## Calculated minimum optical phonon frequency, maximum zone-centre phonon frequency without LO shift and formation energy of crystals that contain titanium

Using MACE-MPA-0 in MACE, we calculated the minimum optical phonon frequency, maximum zone-centre phonon frequency without LO shift and formation energy of 9 crystals that contain titanium, and the results are collected in the table below. Unlike the other columns, the mean atomic mass was not calculated but simply read off the chemical formula.

| crystal | structure | min. optical phonon at Γ (cm⁻¹) | max. phonon at Γ, no LO shift (cm⁻¹) | mean atomic mass (u) | formation energy (eV/atom) |
|---|---|---|---|---|---|
| Zr2TiPb3O9 | Cmmm | -136.84 | 793 | 66 | -2.516 |
| ZrTiSn2O6 | Amm2 | -83.26 | 644 | 47 | -2.485 |
| TiGaCo2 | P4/mmm | 147.01 | 255 | 59 | -0.433 |
| Ti2AlN3 | P6_3mc | 84.00 | 572 | 27 | -1.389 |
| Y3Ti2AlO9 | P-3m1 | -215.31 | 802 | 36 | -3.184 |
| Ti4GeC3 | P-43m | 97.80 | 489 | 38 | 0.057 |
| Ti4Nb2CN5 | P-3m1 | 89.14 | 649 | 38 | -1.393 |
| TiNbW2C4 | Pmm2 | 133.98 | 609 | 70 | -0.220 |
| TiNb3N4 | Pm-3m | -111.61 | 451 | 48 | -1.135 |

On the whole, crystals with a higher minimum optical phonon frequency also have a higher formation energy, though the rule is not strict. One pair that breaks the pattern is TiGaCo2 and Ti4GeC3. Although TiGaCo2 has a higher minimum optical phonon frequency (147.01 cm⁻¹, compared with 97.80 cm⁻¹ for Ti4GeC3), its formation energy is lower (-0.433 eV/atom, compared with 0.057 eV/atom). If the table is split in two, the 3 crystals that contain oxygen average -145.14 cm⁻¹ in minimum optical phonon frequency, while the remaining ones average 73.39 cm⁻¹. Some of the phonon frequencies in the table are listed as negative. These are imaginary frequencies, and they show that the structure is not stable as it stands.